## Crystals that contain sulfur: mean nearest-neighbour distance and density

Calculated with PET-OMat-S+D3(BJ) in UPET, the mean nearest-neighbour distance and density of 7 crystals that contain sulfur are collected in the table below. Mean atomic masses in the table follow from the formulas and are not results of the calculations.

```
crystal      structure  mean atomic mass (u)  mean nearest-neighbour distance (Å)  density (g/cm³)
AlGaIn2S6        P-6m2                 51.87                                 2.43              4.2
ZrSnS4            P3m1                 56.36                                 2.57              4.2
Ga3In5S8            Cm                 64.98                                 2.42              4.5
Zn8Se3S5          P3m1                 57.52                                 2.35              4.6
InS           P6_3/mmc                 73.44                                 2.53              4.6
SnSeS               P1                 76.58                                 2.62              5.2
In6Te4Se3S2         Cm                100.02                                 2.65              5.6
```

Crystals with a higher mean atomic mass mostly have a higher density as well. Compared with Zn8Se3S5, Ga3In5S8 has the higher mean atomic mass (64.98 u against 57.52 u), yet its density, at 4.5 g/cm³ against 4.6 g/cm³, is lower. Density is the mean atomic mass divided by the volume per atom. For Ga3In5S8, a volume per atom of 24.238 Å³ against 20.628 Å³ for Zn8Se3S5 more than offsets its heavier atoms, which is why Ga3In5S8 is the less dense crystal. Of the crystals in the table, 3 contain selenium. Their mean density is 5.1 g/cm³, while the remaining ones average 4.4 g/cm³.